**Band gaps of crystals that contain germanium**

The band gaps of 11 crystals that contain germanium follow. They were calculated with SIESTA, using PBEsol+D3(BJ). Before these calculations, the structures were relaxed with PBE. Unlike the other columns, the mean atomic mass follows from the formula.

| crystal | structure | mean atomic mass (u) | band gap (eV) |
|---|---|---|---|
| Si2GeCO8 | P3 | 22.40 | 3.993 |
| Si5GeN8 | I-4 | 23.22 | 3.378 |
| Si3GeO8 | P3m1 | 23.74 | 4.309 |
| Na4SiGeO6 | Cm | 24.06 | 3.172 |
| Si3Ge3N8 | C2 | 29.59 | 2.818 |
| Si3Ge3N8 | Pm | 29.59 | 3.095 |
| Na4SiGeS5O | Cm | 30.75 | 2.082 |
| SiGe3O8 | P3m1 | 31.16 | 2.511 |
| GeO2 | P6_3/mmc | 34.88 | 1.879 |
| GeSnC2 | P6_3mc | 53.84 | 1.357 |
| SrCaGe | Pnma | 66.78 | 0.472 |

- Si3GeO8 has the largest band gap in the table, 4.309 eV. SrCaGe has the smallest band gap, 0.472 eV.
- The band gap and the mean atomic mass tend to move in opposite directions. A larger band gap usually comes with a lower mean atomic mass.
- An exception: Si3GeO8 has a larger band gap than Si2GeCO8 (4.309 eV against 3.993 eV). Its mean atomic mass is higher all the same (23.74 u against 22.40 u).
- Of the crystals listed, 8 contain silicon. Mean band gap: 3.170 eV. Mean for the remainder: 1.236 eV.